**Table of point defects in crystals that contain hafnium with gap between filled and empty levels and maximum atomic spin moment**

Below are 7 point defects in crystals that contain hafnium with their gap between filled and empty levels and maximum atomic spin moment. All values are calculated: LDA, run in VASP. Before computing the values, I relaxed the structures with PBEsol.

| crystal | crystal structure | defect | gap between filled and empty levels (eV) | max. spin moment of an atom (μB) |
|---|---|---|---|---|
| ZrHfSi2O8 | I-4m2 | Si vacancy (site 1 of 2), cell of 35 atoms | 0.000 | 0.7 |
| HfSiO4 | F-43m | Hf vacancy, cell of 23 atoms | 0.000 | 0.6 |
| ZrHfSiGeO8 | I-4 | Ta-doped, cell of 48 atoms | 0.267 | 0.6 |
| ZrHfO4 | P-4m2 | Zr vacancy, cell of 23 atoms | 0.034 | 0.5 |
| ZrHf3O8 | P-4m2 | Hf vacancy (site 2 of 2), cell of 47 atoms | 0.025 | 0.5 |
| HfTiO4 | P2/c | 25% Bi | 0.000 | 0.2 |
| HfGeO4 | Cmmm | Hf vacancy, cell of 23 atoms | 0.000 | 0.0 |

Of all entries, the Si vacancy in ZrHfSi2O8 has the largest maximum atomic spin moment (0.7 μB) and the Hf vacancy in HfGeO4 the smallest (0.0 μB). In this table the maximum atomic spin moment does not follow the gap between filled and empty levels in any clear way. 3 crystals contain silicon. Their maximum atomic spin moment averages 0.6 μB, against 0.3 μB for the remaining ones.